## Table of minimum optical phonon frequency and volume per atom: crystals that contain tin

For 13 crystals that contain tin, the minimum optical phonon frequency and volume per atom below were computed with MACE-MPA-0 using MACE.

| crystal | structure | min. optical phonon at Γ (cm⁻¹) | volume per atom (Å³) |
|---|---|---|---|
| SnSiO3 | R32 | -65.1 | 11.50 |
| GaCuSn2O6 | R3 | 59.3 | 11.76 |
| RuSnPb2O6 | I4/m | -101.7 | 13.34 |
| NbSi4SnC4 | Imm2 | -77.8 | 13.61 |
| Zn3SnO4 | Cm | 44.3 | 13.83 |
| Sr2SnPbO6 | Fm-3m | -193.3 | 14.84 |
| Ba2Sn2SO5 | Pmmm | -161.9 | 16.72 |
| Ge4SnS5 | I4/mmm | -105.6 | 21.64 |
| SnSiO4 | Ima2 | -124.1 | 23.99 |
| Si2Ge2Sn | Cm | 63.9 | 24.04 |
| AuSn2Pb2 | Ccc2 | 14.7 | 28.19 |
| SnPb2Se3 | P-3m1 | 37.6 | 29.35 |
| Ba2Sn2Te3Se3 | P-6m2 | -46.2 | 33.45 |

At the extremes of volume per atom stand Ba2Sn2Te3Se3 with 33.45 Å³ and SnSiO3 with 11.50 Å³. Sorting by volume per atom gives no clear order in minimum optical phonon frequency. NbSi4SnC4 and Zn3SnO4 have nearly the same volume per atom (13.61 Å³, 13.83 Å³) but clearly different minimum optical phonon frequencies (-77.8 cm⁻¹, 44.3 cm⁻¹). The 7 crystals that contain oxygen have a mean volume per atom of 15.14 Å³, the others one of 25.05 Å³. Any negative phonon frequency in the table is an imaginary one, and its presence means that this form of the structure is not stable.